**Crystals of space group R3m: volume per atom, effective electron mass and density**

Calculations with LDA in SIESTA provide the volume per atom, effective electron mass and density of the 10 crystals of space group R3m gathered in the table below. Of the quantities in the table, only the mean atomic mass is not a calculated result, being given by the formula of each crystal.

<table>
<tr><th>crystal</th><th>volume per atom (Å³)</th><th>mean atomic mass (u)</th><th>electron mass (mₑ)</th><th>density (g/cm³)</th></tr>
<tr><td>ScSb3Te5S</td><td>29.101</td><td>108</td><td>0.20</td><td>6.2</td></tr>
<tr><td>Zn2AsI</td><td>25.790</td><td>83</td><td>0.07</td><td>5.4</td></tr>
<tr><td>Cd5Se2S3</td><td>25.389</td><td>82</td><td>0.09</td><td>5.3</td></tr>
<tr><td>AlGaIn3P5</td><td>23.039</td><td>60</td><td>0.11</td><td>4.3</td></tr>
<tr><td>Cd2SnPb2S5</td><td>22.482</td><td>92</td><td>0.20</td><td>6.8</td></tr>
<tr><td>Al3Ga2As3P2</td><td>21.478</td><td>51</td><td>0.34</td><td>3.9</td></tr>
<tr><td>Al2AsP</td><td>21.432</td><td>40</td><td>0.31</td><td>3.1</td></tr>
<tr><td>MoS2</td><td>16.865</td><td>53</td><td>0.57</td><td>5.3</td></tr>
<tr><td>LiYNCl</td><td>15.440</td><td>36</td><td>0.69</td><td>3.9</td></tr>
<tr><td>Zn3AlInO6</td><td>11.143</td><td>39</td><td>0.25</td><td>5.9</td></tr>
</table>

The effective electron mass and the volume per atom tend to run in opposite directions: where the effective electron mass is larger, the volume per atom is mostly smaller. Compare ScSb3Te5S and Cd5Se2S3. Although the effective electron mass of ScSb3Te5S is larger (0.20 mₑ against 0.09 mₑ), its volume per atom (29.101 Å³) is larger than the 25.389 Å³ of Cd5Se2S3. Al3Ga2As3P2 and Zn3AlInO6 form another such case. The effective electron mass of Al3Ga2As3P2 (0.34 mₑ) is larger than that of Zn3AlInO6 (0.25 mₑ), and still the volume per atom of Al3Ga2As3P2 is larger, at 21.478 Å³ compared with 11.143 Å³.

Because LDA usually underestimates volumes slightly, the densities obtained with it are generally a little too high.